The density of states near the Fermi level and work function in this table rest on calculations with LDA in VASP and cover 11 films with (100) faces. The geometries rest on a prior relaxation with PBEsol, a different method from the one used for the values.

```
crystal,crystal structure,film,DOS within 0.2 eV of the Fermi level (states/eV per atom),work function (eV)
Y3Au2(100),P4/mbm,8.0 Å,1.1,3.7
CaSb2(100),Cmcm,11.4 Å,0.5,3.9
NbWSi4(100),C2/m,16.0 Å,0.4,4.4
NiRuGe2(100),P2_1,14.1 Å,0.4,4.7
Si4GeC(100),Imm2,7.2 Å,0.3,5.0
Hf2In4Tl(100),–,"10 Å, Tl at the surface",0.8,4.0
InCu2Au2Sn(100),I4mm,8.0 Å,0.4,4.8
Cu3Sn(100),Pmmn,8.5 Å,0.3,4.9
AuRuGe2(100),Pmn2_1,5.5 Å,0.6,4.9
BaNiAgP2(100),I-4m2,8.2 Å,0.6,4.1
TiNiSi2(100),Pmmn,5.8 Å,0.6,4.8
```

The density of states near the Fermi level and the work function mostly run in opposite directions: a higher density of states near the Fermi level usually comes with a smaller work function. AuRuGe2(100) runs against this trend. Its density of states near the Fermi level is higher than that of NbWSi4(100) (0.6 states/eV per atom against 0.4 states/eV per atom), yet its work function is larger (4.9 eV against 4.4 eV). Averaged over the 3 crystals that contain germanium, the work function is 4.9 eV. The remaining crystals average 4.3 eV. Si4GeC(100) shows the largest work function in the table, at 5.0 eV, while Y3Au2(100) shows the smallest work function, at 3.7 eV.